This table holds mean nearest-neighbour distance, transverse speed of sound and elastic constant C11 for 8 crystals of four elements. The values come from AM05 calculations in VASP.

```
crystal     structure  mean nearest-neighbour distance (Å)  transverse speed of sound (km/s)  C11 (GPa)
Cs2YAgI6        Fm-3m                                3.250                              1.16         26
Cs2YAgCl6       Fm-3m                                2.863                              1.45         33
Cd2PbSe2S       P-3m1                                2.825                              1.92         98
Mg2AlCuSe4      I-42m                                2.453                              2.27         71
GaInCu2O4       P-3m1                                1.901                              2.63        184
Ca3Ag3AsP2      P-62m                                2.740                              2.91        129
ScGaCu2O4       P-3m1                                1.885                              3.06        211
Sr2TiPbO6      P4/mmm                                2.149                              3.57        286
```

The transverse speed of sound tends to be higher where the elastic constant C11 is higher. Cd2PbSe2S runs against this: its elastic constant C11 is higher than that of Mg2AlCuSe4 (98 GPa against 71 GPa), but its transverse speed of sound is lower (1.92 km/s against 2.27 km/s). The elastic constant C11 averages 227 GPa over the 3 crystals that contain oxygen and 71 GPa over all others.